Table of ionisation energy, band gap, surface energy and electron affinity for films that contain aluminium

For each of the 20 films that contain aluminium below, the ionisation energy, band gap, surface energy and electron affinity were calculated with PBEsol, using VASP 6.6.1.

```
crystal,crystal structure,film,ionisation energy (eV),band gap (eV),surface energy (J/m²),electron affinity (eV)
AlHO2(010),Pnma,5.7 Å,7.225,4.41,1.6,2.8
Li2AlGaO4(010),C2/m,7.1 Å,5.841,2.67,1.9,3.2
Al2O3(10-11),R-3c,5.9 Å,8.224,4.95,1.3,3.3
AlN(110),rock salt,10.0 Å,4.570,1.09,3.4,3.5
GaAlN2(010),Cm,6.3 Å,5.936,2.32,2.1,3.6
Ga3AlAs4(11-20),R3m,4.0 Å,5.335,1.59,0.6,3.7
AlGa2AsP2(11-20),P3m1,3.9 Å,5.605,1.80,0.7,3.8
ScAlInN3(11-20),P3m1,9.4 Å,4.245,0.38,2.2,3.9
AlGa5N6(10-10),P31m,9.5 Å,5.982,2.05,1.9,3.9
AlF3(10-10),R-3c,5.7 Å,9.898,5.96,1.0,3.9
AlIn2As3(100),Imm2,8.4 Å,5.087,1.11,0.6,4.0
GaAlSb2(010),Pmc2_1,15.0 Å,4.630,0.57,0.5,4.1
Al2Ga3As5(11-20),R3m,8.0 Å,5.135,0.94,0.7,4.2
Al3Sb2As(11-20),P3m1,10.6 Å,4.975,0.49,0.6,4.5
Al2B2SbAs3(010),Cm,7.4 Å,4.873,0.38,0.7,4.5
AlIn2N3(010),Imm2,5.1 Å,4.750,0.24,1.7,4.5
AlIn3N4(11-20),P3m1,5.1 Å,5.182,0.45,1.5,4.7
AlCuTe2(11-20),P3m1,6.4 Å,5.152,0.23,0.3,4.9
Al3In2P5(11-20),R3m,6.0 Å,5.526,0.53,0.9,5.0
Al5As2P3(100),Imm2,5.9 Å,5.464,0.25,1.0,5.2
```

The electron affinity and the band gap tend to move in opposite directions across the table. AlF3(10-10) and AlN(110) run against this trend. The band gap of AlF3(10-10) is larger (5.96 eV versus 1.09 eV), while its electron affinity is larger (3.9 eV versus 3.5 eV).